**Table of maximum zone-centre phonon frequency without LO shift, minimum optical phonon frequency and volume per atom for crystals of space group P6/mmm that contain germanium**

This table gives calculated maximum zone-centre phonon frequency without LO shift, minimum optical phonon frequency and volume per atom for 12 crystals of space group P6/mmm that contain germanium. The method is MACE-MPA-0, and the program is MACE.

```
crystal   max. phonon at Γ, no LO shift (cm⁻¹)  min. optical phonon at Γ (cm⁻¹)  volume per atom (Å³)
BaGe5                                      167                               46                  23.3
LaIr3Ge2                                   230                               45                  17.9
GaIr3Ge2                                   237                              -84                  17.1
GaRh3Ge2                                   246                              -85                  16.8
GaRu3Ge2                                   258                              -61                  16.9
ScRe6Ge6                                   273                              -52                  16.0
NbIr6Ge6                                   280                              -93                  15.8
NbRh6Ge6                                   300                             -103                  15.6
GaCo3Ge2                                   307                              119                  13.9
CdCo6Ge6                                   311                              -48                  13.4
NbCo6Ge6                                   322                              -39                  13.1
TaCo6Ge6                                   339                              -65                  13.0
```

- The volume per atom ranges from 13.0 Å³ for TaCo6Ge6 to 23.3 Å³ for BaGe5.
- There is a tendency for the volume per atom to be smaller in crystals whose maximum zone-centre phonon frequency without LO shift is higher.
- GaRu3Ge2 and GaRh3Ge2 go against the tendency. With 258 cm⁻¹ against 246 cm⁻¹, the maximum zone-centre phonon frequency without LO shift of GaRu3Ge2 is higher, while its volume per atom, 16.9 Å³, is larger than that of GaRh3Ge2, 16.8 Å³.
- Changing one element down its group gives the series GaCo3Ge2 13.9 Å³, GaRh3Ge2 16.8 Å³, GaIr3Ge2 17.1 Å³, in which the volume per atom rises at each step.
- For the volume per atom, the mean is 13.3 Å³ over the 4 crystals that contain cobalt and 17.4 Å³ over all others.

A negative value in the frequency column is an imaginary frequency by convention. It indicates that this form of the structure is not stable.